# Point defects in crystals that contain oxygen: maximum gap near the Fermi level and maximum atomic spin moment

We calculated the maximum gap near the Fermi level and maximum atomic spin moment of 6 point defects in crystals that contain oxygen. The method was MGGAC, and the program was VASP. Structural relaxation was done separately, using HSE06.

```
crystal   crystal structure                      defect  max. gap near the Fermi level (eV)  max. spin moment of an atom (μB)
Sr3V2O8                R-3m   P-doped, cell of 52 atoms                                 1.3                               0.4
Li2O                   Pnma  Cd-doped, cell of 48 atoms                                 3.6                               0.3
SiO2                  I-42d                    12.5% Bi                                 4.0                               0.2
MgO               rock salt                    6.25% Nb                                 4.1                               2.1
CaSiO3     cubic perovskite   H-doped, cell of 40 atoms                                 3.8                               0.2
In2Si2O7               C2/m  Ga-doped, cell of 44 atoms                                 2.9                               0.4
```

Averaged over the 3 crystals that contain silicon, the maximum atomic spin moment is 0.3 μB. Averaged over the rest, it is 0.9 μB. Maximum gap near the Fermi level and maximum atomic spin moment show no clear relation in this table.